# Table of volume per atom and density for crystals that contain strontium

Calculated with PBE in VASP 6.6.1: volume per atom and density for 9 crystals that contain strontium. The mean atomic mass is fixed by the formula and is not a result of the runs.

| crystal | structure | volume per atom (Å³) | density (g/cm³) | mean atomic mass (u) |
|---|---|---|---|---|
| Sr2Ca | P4mm | 52.1 | 2.3 | 71.8 |
| SrBe4Cd | F-43m | 15.3 | 4.3 | 39.3 |
| Sr3Nb | I4/mmm | 37.2 | 4.0 | 88.9 |
| Sr3Al2O | R-3m | 27.1 | 3.4 | 55.5 |
| SrLi2GaS4 | I-42m | 21.3 | 2.9 | 37.4 |
| SrCaLi2P2 | P4/mmm | 21.9 | 2.6 | 33.9 |
| SrO | Imm2 | 22.3 | 3.9 | 51.8 |
| KSrAg4 | F-43m | 24.9 | 6.2 | 93.0 |
| Sr2WPb3C2 | P-4m2 | 27.1 | 7.7 | 125.6 |

A larger volume per atom generally goes with a higher mean atomic mass here, though not in every case. Sr2Ca and Sr2WPb3C2 go against this: Sr2Ca has the larger volume per atom (52.1 Å³ against 27.1 Å³) but the lower mean atomic mass (71.8 u against 125.6 u).